Below you'll find mean nearest-neighbour distance, ionisation energy and surface energy of 8 films with (010) faces, as calculated with PBEsol in SIESTA 5.4.2.

```
crystal       crystal structure    film  mean nearest-neighbour distance (Å)  ionisation energy (eV)  surface energy (J/m²)
ZrHfO4(010)                Cmmm  13.8 Å                                2.014                     7.3                  1.059
PbF2(010)                  Pnma   7.7 Å                                2.384                     6.5                  0.422
TaSeN(010)               P2_1/c   5.7 Å                                2.140                     6.0                  0.961
Zn2NCl(010)              Pna2_1   3.6 Å                                1.948                     5.7                  0.996
MgZn3O4(010)               Amm2   7.8 Å                                1.904                     5.6                  3.032
Bi2O3(010)               P2_1/c  16.2 Å                                2.195                     5.0                  0.523
CdSb(010)                  Pbca   8.4 Å                                2.800                     4.4                  0.430
HfO2(010)                P2_1/c   7.7 Å                                2.003                     3.6                  2.795
```

Crystals with a higher surface energy mostly have a smaller mean nearest-neighbour distance, though not in every case. Not every crystal follows the trend. For ZrHfO4(010) the surface energy is 1.059 J/m², higher than the 0.996 J/m² of Zn2NCl(010), and still its mean nearest-neighbour distance (2.014 Å) is larger than that of Zn2NCl(010) (1.948 Å). The 4 crystals that contain oxygen have a mean surface energy of 1.852 J/m², the others one of 0.702 J/m². Of all entries, MgZn3O4(010) shows the highest surface energy, 3.032 J/m², and PbF2(010) the lowest, 0.422 J/m².